Here is what I got for 11 crystals of space group P-3m1. The table lists their formation energy, mean nearest-neighbour distance and density, all calculated with PBEsol in VASP.

| crystal | formation energy (eV/atom) | mean nearest-neighbour distance (Å) | density (g/cm³) |
|---|---|---|---|
| V3WP4 | −0.81 | 2.376 | 7.2 |
| TiAgS2 | −0.92 | 2.512 | 5.5 |
| La3Cd2Hg | −0.39 | 3.312 | 8.2 |
| Sc5AlN6 | −1.94 | 2.197 | 4.3 |
| Co2IrSi6 | −0.56 | 2.296 | 6.6 |
| Ti4In2CN | −1.00 | 2.311 | 6.5 |
| Nb4BP2C | −0.91 | 2.315 | 7.0 |
| KBa2Nb3O9 | −2.92 | 2.183 | 6.2 |
| Y3ZnTl2 | −0.42 | 3.128 | 8.3 |
| K2AuCl3 | −1.23 | 2.924 | 4.0 |
| Zr2TiN3 | −1.92 | 2.207 | 6.9 |

The formation energy ranges from −2.92 eV/atom for KBa2Nb3O9 up to −0.39 eV/atom for La3Cd2Hg. In general, the mean nearest-neighbour distance and the formation energy go up together here. Where the mean nearest-neighbour distance is larger, the formation energy tends to be higher too. I'd point to K2AuCl3 and Co2IrSi6 as one exception. The mean nearest-neighbour distance is 2.924 Å for K2AuCl3 and 2.296 Å for Co2IrSi6, while the formation energy is −1.23 eV/atom for K2AuCl3 and −0.56 eV/atom for Co2IrSi6, so the formation energy of K2AuCl3 is lower despite its larger mean nearest-neighbour distance. Whether all of these crystals can be made is not something these calculations show. Some of them exist only on paper.